### Point defects in crystals that contain zinc: gap between filled and empty levels, distance to the site's neighbours and change in volume per atom

This table summarizes calculated values of gap between filled and empty levels, distance to the site's neighbours and change in volume per atom for 14 point defects in crystals that contain zinc. Each value comes from HSE06, as implemented in the unnamed code.

| crystal | crystal structure | defect | gap between filled and empty levels (eV) | mean distance to neighbours (Å) | change in volume (%) |
|---|---|---|---|---|---|
| ZnAl2O4 | spinel | Ga-doped, cell of 56 atoms | 5.85 | 1.98 | 0.60 |
| ZnSiO3 | R-3 | 25% Sn | 4.98 | 2.01 | 7.02 |
| TiZnO3 | R3c | Zr-doped, cell of 40 atoms | 4.70 | 2.02 | 1.86 |
| ZnO | zinc blende | Se-doped, cell of 32 atoms | 2.04 | 2.35 | 4.23 |
| ZnSiP2 | I-42d | 10% Sn | 2.03 | 2.48 | 1.79 |
| ZnGeP2 | I-42d | Cd-doped, cell of 40 atoms | 1.95 | 2.52 | 1.15 |
| ZnCN2 | I-42d | Ga-doped, cell of 32 atoms | 1.87 | 1.76 | 0.96 |
| ZnAg2SnS4 | I-42m | Se-doped, cell of 32 atoms | 1.31 | 2.59 | 0.84 |
| Zn3Al2Se6 | R3 | 8.33% In | 0.31 | 2.76 | 2.10 |
| Cu2ZnSnSe4 | I-42m | In-doped, cell of 40 atoms | 0.00 | 2.61 | 3.23 |
| Zn4BeTe2Se3 | Imm2 | Al-doped, cell of 30 atoms | 0.00 | 2.56 | 1.33 |
| Mg2Zn2HgSe5 | I-4m2 | I-doped, cell of 50 atoms | 0.00 | 2.93 | 2.27 |
| ZnCu2GeSe4 | I-42m | As-doped, cell of 32 atoms | 0.00 | 2.40 | -0.18 |
| ZnCuAgSnTe4 | I-4 | In-doped, cell of 32 atoms | 0.00 | 2.80 | -0.26 |

A larger distance to the site's neighbours generally goes along with a smaller gap between filled and empty levels in this set. Among the departures from this tendency is Se-doped ZnAg2SnS4. Its distance to the site's neighbours of 2.59 Å exceeds the 2.40 Å of As-doped ZnCu2GeSe4, whereas its gap between filled and empty levels (1.31 eV) is larger than the 0.00 eV found for As-doped ZnCu2GeSe4.

A second exception concerns Zr-doped TiZnO3 and Ga-doped ZnCN2. Although Zr-doped TiZnO3 has the larger distance to the site's neighbours (2.02 Å against 1.76 Å), its gap between filled and empty levels is larger than that of Ga-doped ZnCN2 (4.70 eV against 1.87 eV). If we separate the 4 crystals that contain oxygen from the rest, their mean gap between filled and empty levels is 4.39 eV, against 0.75 eV for the others.